### A table of bulk modulus, density and formation energy for crystals of space group Cm

The table lists the calculated bulk modulus, density and formation energy of 9 crystals of space group Cm, obtained at the PET-MAD-S 1.6+D3(BJ) level with UPET 0.3.1. The column of mean atomic masses derived from the formulas, not from the calculations.

| crystal | bulk modulus (GPa) | mean atomic mass (u) | density (g/cm³) | formation energy (eV/atom) |
|---|---|---|---|---|
| Bi2Sb4Te7Se2 | 29 | 130.4 | 6.73 | −0.2198 |
| Zn2BeHg3Te6 | 46 | 125.6 | 6.89 | −0.3189 |
| Al6Sb3As2P | 61 | 59.0 | 3.87 | −0.3708 |
| Ga3In3Te2Se4 | 28 | 93.7 | 5.40 | −0.5869 |
| Zn6Te5S | 53 | 88.5 | 5.57 | −0.6115 |
| Al3AsP2 | 79 | 36.3 | 2.87 | −0.6658 |
| Al2GaIn3N6 | 172 | 46.0 | 5.94 | −0.7047 |
| InB7N8 | 73 | 18.9 | 2.71 | −0.9976 |
| Nb2Br5Cl3 | 17 | 69.2 | 4.18 | −1.3823 |

The bulk modulus ranged from 17 GPa for Nb2Br5Cl3 to 172 GPa for Al2GaIn3N6. Where the bulk modulus was higher, the mean atomic mass was usually lower. One exception was Zn2BeHg3Te6 compared with Nb2Br5Cl3. Its bulk modulus was higher, at 46 GPa versus 17 GPa, but its mean atomic mass, at 125.6 u, was higher than the 69.2 u of Nb2Br5Cl3. Among the 3 crystals that contain aluminium, the bulk modulus averaged 104 GPa, against 41 GPa among the rest.